## Results for films that contain gold: work function and density of states near the Fermi level

In this round I calculated work function and density of states near the Fermi level for 8 films that contain gold using GPAW with PW91, and I list the values here. The crystal structures used here had already been relaxed with PBE before I ran these calculations.

```
crystal          crystal structure                     film  work function (eV)  DOS within 0.2 eV of the Fermi level (states/eV per atom)
Al4AuPd(11-20)                R-3m                    8.5 Å                 4.5                                                        0.4
InCuAuSn(10-10)                  –   8 Å, In at the surface                 4.0                                                        0.4
Co2Ni2AuPt(001)                  –  13 Å, Au at the surface                 5.1                                                        1.3
CuAuSnSb(10-10)                  –   8 Å, Sb at the surface                 4.9                                                        0.4
AuSn4(001)                    Ccce                    9.8 Å                 4.2                                                        0.5
InAu2Sn2Bi(110)                  –   9 Å, Bi at the surface                 4.2                                                        0.5
CuAgAuSn(10-10)                  –   8 Å, Ag at the surface                 4.3                                                        0.3
CuAuSn2(10-10)                   –   8 Å, Sn at the surface                 4.3                                                        0.6
```

Co2Ni2AuPt(001) comes out with the largest work function in the table, 5.1 eV, while the smallest work function, 4.0 eV, belongs to InCuAuSn(10-10). Knowing the work function of a crystal here tells me little about its density of states near the Fermi level.